Point defects in crystals that contain vanadium: outward shift of the neighbours, maximum shift of a host atom, maximum atomic spin moment and gap between filled and empty levels

Calculations with PBEsol in Quantum ESPRESSO gave the outward shift of the neighbours, maximum shift of a host atom, maximum atomic spin moment and gap between filled and empty levels of 8 point defects in crystals that contain vanadium, which are collected in this table.

```json
[
  {"crystal": "YVO4", "crystal structure": "I4_1/amd", "defect": "V vacancy, cell of 35 atoms", "mean outward shift of neighbours (Å)": -0.45, "max. shift of a host atom (Å)": 1.74, "max. spin moment of an atom (μB)": 0.3, "gap between filled and empty levels (eV)": 0.765},
  {"crystal": "V2O5", "crystal structure": "Pmmn", "defect": "V vacancy, cell of 27 atoms", "mean outward shift of neighbours (Å)": -0.25, "max. shift of a host atom (Å)": 1.63, "max. spin moment of an atom (μB)": 0.3, "gap between filled and empty levels (eV)": 0.292},
  {"crystal": "Y2VGaO7", "crystal structure": "Cm", "defect": "Y vacancy, cell of 32 atoms", "mean outward shift of neighbours (Å)": 0.30, "max. shift of a host atom (Å)": 0.63, "max. spin moment of an atom (μB)": 0.5, "gap between filled and empty levels (eV)": 0.224},
  {"crystal": "TiVO3", "crystal structure": "R3c", "defect": "O vacancy, cell of 39 atoms", "mean outward shift of neighbours (Å)": -0.02, "max. shift of a host atom (Å)": 0.08, "max. spin moment of an atom (μB)": 1.4, "gap between filled and empty levels (eV)": 0.119},
  {"crystal": "VFeSb", "crystal structure": "half-Heusler", "defect": "Fe vacancy, cell of 23 atoms", "mean outward shift of neighbours (Å)": -0.04, "max. shift of a host atom (Å)": 0.16, "max. spin moment of an atom (μB)": 0.7, "gap between filled and empty levels (eV)": 0.000},
  {"crystal": "MgV2O6", "crystal structure": "C2/m", "defect": "V vacancy, cell of 26 atoms", "mean outward shift of neighbours (Å)": -0.05, "max. shift of a host atom (Å)": 0.85, "max. spin moment of an atom (μB)": 0.5, "gap between filled and empty levels (eV)": 0.000},
  {"crystal": "NaVO2", "crystal structure": "R-3m", "defect": "Na vacancy, +1.5% biaxial strain in the (001) plane, cell of 35 atoms", "mean outward shift of neighbours (Å)": 0.07, "max. shift of a host atom (Å)": 0.13, "max. spin moment of an atom (μB)": 1.4, "gap between filled and empty levels (eV)": 0.000},
  {"crystal": "V3Al3N8", "crystal structure": "Pm", "defect": "N vacancy (site 8 of 8), cell of 27 atoms", "mean outward shift of neighbours (Å)": 0.00, "max. shift of a host atom (Å)": 0.07, "max. spin moment of an atom (μB)": 0.3, "gap between filled and empty levels (eV)": 0.000}
]
```

The maximum shift of a host atom ranged from 0.07 Å for the N vacancy in V3Al3N8 to 1.74 Å for the V vacancy in YVO4. Crystals with a larger outward shift of the neighbours mostly had a smaller maximum shift of a host atom. One counterexample was the Y vacancy in Y2VGaO7, whose outward shift of the neighbours of 0.30 Å was larger than that of the O vacancy in TiVO3, at -0.02 Å. Its maximum shift of a host atom, 0.63 Å, was nevertheless larger than the 0.08 Å found for the O vacancy in TiVO3.